### Mean nearest-neighbour distance and density across crystals of three elements

For 11 crystals of three elements, mean nearest-neighbour distance and density were calculated with HSE06 in VASP and are tabulated below. The mean atomic mass requires no calculation beyond the formula.

| crystal | structure | mean nearest-neighbour distance (Å) | density (g/cm³) | mean atomic mass (u) |
|---|---|---|---|---|
| SiC3N4 | Pm | 1.4840 | 3.38 | 15 |
| VGaO4 | P2/c | 1.7944 | 5.32 | 31 |
| VInO4 | I4_1/a | 1.8004 | 5.80 | 38 |
| VTlF8 | Amm2 | 1.8996 | 4.96 | 41 |
| GeSiC2 | P-4m2 | 1.9109 | 4.70 | 31 |
| ScGaO3 | R3c | 1.9573 | 5.07 | 33 |
| Au2MoO4 | spinel | 1.9876 | 8.66 | 79 |
| ZrSnO4 | P-4m2 | 2.0333 | 6.68 | 46 |
| MgSnO3 | Cmcm | 2.0544 | 5.88 | 38 |
| Mn2AlCo | F-43m | 2.5800 | 6.15 | 49 |
| Pb2SeS | R-3m | 3.0156 | 7.81 | 131 |

Extremes of mean nearest-neighbour distance: Pb2SeS at 3.0156 Å and SiC3N4 at 1.4840 Å. Mean atomic mass and mean nearest-neighbour distance tend to increase together across the table.

One departure: VInO4 exceeds GeSiC2 in mean atomic mass (38 u against 31 u), while its mean nearest-neighbour distance of 1.8004 Å is smaller than the 1.9109 Å of GeSiC2. A further exception is VTlF8: its mean atomic mass is higher than that of ScGaO3 (41 u vs. 33 u), yet its mean nearest-neighbour distance is smaller (1.8996 Å vs. 1.9573 Å).